Crystals of space group P6_3/mmc that contain tellurium: density and volume per atom

Below are 17 crystals of space group P6_3/mmc that contain tellurium with their density and volume per atom. All values are calculated: r2SCAN, run in GPAW.

<table>
<tr><th>crystal</th><th>density (g/cm³)</th><th>volume per atom (Å³)</th></tr>
<tr><td>PbTe</td><td>6.485</td><td>42.9</td></tr>
<tr><td>ScTe</td><td>5.653</td><td>25.3</td></tr>
<tr><td>KAuTe</td><td>6.417</td><td>31.4</td></tr>
<tr><td>Cs3AuTe</td><td>3.773</td><td>63.7</td></tr>
<tr><td>SrTiTe3</td><td>5.502</td><td>31.3</td></tr>
<tr><td>BiTe</td><td>6.787</td><td>41.2</td></tr>
<tr><td>CaTe</td><td>3.484</td><td>40.0</td></tr>
<tr><td>RbAuTe</td><td>6.692</td><td>33.9</td></tr>
<tr><td>HgTe</td><td>7.553</td><td>36.1</td></tr>
<tr><td>CsTaTe3</td><td>6.232</td><td>37.1</td></tr>
<tr><td>MgTe2</td><td>4.699</td><td>32.9</td></tr>
<tr><td>GaInTe3</td><td>5.885</td><td>32.0</td></tr>
<tr><td>LiTaTe2</td><td>8.078</td><td>22.8</td></tr>
<tr><td>CuTe</td><td>6.375</td><td>24.9</td></tr>
<tr><td>KLiTe2</td><td>3.556</td><td>35.2</td></tr>
<tr><td>BaTiTe3</td><td>5.779</td><td>32.6</td></tr>
<tr><td>AsTe</td><td>5.368</td><td>31.3</td></tr>
</table>

LiTaTe2 has the highest density in the table, 8.078 g/cm³. CaTe has the lowest, 3.484 g/cm³. Sorting by density gives no clear order in the volume per atom. I compute density as mean atomic mass over volume per atom. In u and Å³, a factor of 1.6605 converts the result to g/cm³.